The following table gives longitudinal speed of sound and elastic constant C11 for 8 crystals that contain rhenium. These are calculated values, obtained with CP2K at the PBE level. The mean atomic mass is derived from the formula, not from the calculations.

| crystal | structure | longitudinal speed of sound (km/s) | C11 (GPa) | mean atomic mass (u) |
|---|---|---|---|---|
| ReO3 | ReO3 type | 7.60 | 637.46 | 58.6 |
| ReMoO6 | P4mm | 7.34 | 345.02 | 47.3 |
| NbRe2 | I4/mmm | 5.35 | 454.29 | 155.1 |
| TaRe2 | I4/mmm | 5.08 | 483.58 | 184.5 |
| Re3W | P4/mmm | 5.07 | 547.10 | 185.6 |
| LiRePb2O6 | Fm-3m | 3.97 | 123.06 | 70.4 |
| K2ReCl6 | Fm-3m | 2.63 | 19.73 | 53.0 |
| K2ReI6 | Fm-3m | 1.89 | 14.27 | 114.0 |

The data suggest that the elastic constant C11 is generally higher for crystals with a higher longitudinal speed of sound. This does not hold for every pair. ReMoO6 has the higher longitudinal speed of sound (7.34 km/s against 5.07 km/s for Re3W), yet its elastic constant C11 is lower: 345.02 GPa against 547.10 GPa. The longitudinal speed of sound ranges from 1.89 km/s for K2ReI6 to 7.60 km/s for ReO3.